For 8 point defects in crystals that contain silicon I have computed the maximum shift of a host atom and outward shift of the neighbours with PBEsol, using VASP 6.6.1. The results are collected in the table below.

| crystal | crystal structure | defect | max. shift of a host atom (Å) | mean outward shift of neighbours (Å) |
|---|---|---|---|---|
| Pd2Pt2SiGe | Pmmm | Pt-on-Si antisite, cell of 24 atoms | 0.365 | 0.13 |
| WMoSi4 | P4/mmm | Si vacancy (next to 1 Mo, 5 Si and 4 W), cell of 23 atoms | 0.121 | -0.02 |
| MgZnSi2O6 | R3 | Si-on-Mg antisite, cell of 40 atoms | 0.213 | 0.08 |
| BaTlSiH | P3m1 | Si vacancy, cell of 35 atoms | 0.321 | -0.32 |
| NiPdSi4 | R-3m | Ni-on-Si antisite (next to 1 Ni, 3 Pd and 6 Si), cell of 24 atoms | 0.346 | -0.03 |
| WSiGe | I4mm | W-on-Ge antisite, cell of 27 atoms | 0.057 | -0.01 |
| Co3NiSi8 | Pmmm | Si vacancy (next to 2 Co and 2 Ni), cell of 23 atoms | 0.112 | -0.10 |
| ZrWSi | P-62m | Zr-on-W antisite, cell of 27 atoms | 0.111 | 0.08 |

The maximum shift of a host atom gives little indication of the outward shift of the neighbours here. The two do not appear to be related in any clear way.